On the band gaps of crystals of three elements

For 12 crystals of three elements, the band gaps were calculated in PySCF 2.15.1 with RPBE, and the table collects the results. All structures had first been relaxed with r2SCAN. The mean atomic mass was not a calculated result but followed from the formula.

```
crystal                    band gap (eV)  mean atomic mass (u)
SrSnSe3 (P6_3mc)                    0.00                    89
ZnCdTe2 (P3m1)                      0.91                   108
YAlO3 (P3m1)                        2.88                    33
SnPbO3 (cubic perovskite)           1.21                    75
PbTiO3 (cubic perovskite)           1.66                    61
CuAu5Sn6 (R-3)                      0.00                   147
CuAg5Sn6 (R-3)                      0.00                   110
TiPdSn (half-Heusler)               0.51                    91
Al2AsP (F-43m)                      1.58                    40
Cs2PtI6 (Fm-3m)                     0.57                   136
AlAgTe2 (I-42d)                     1.27                    98
PbZrO3 (cubic perovskite)           2.27                    69
```

Taken as a group, the 4 crystals that contain oxygen averaged 2.00 eV in band gap, the remaining ones 0.60 eV. On the whole, the mean atomic mass fell as the band gap rose, though not in every case. ZnCdTe2 and SrSnSe3 went against this. ZnCdTe2 had the larger band gap, 0.91 eV against 0.00 eV, but its mean atomic mass, 108 u, was higher than the 89 u of SrSnSe3.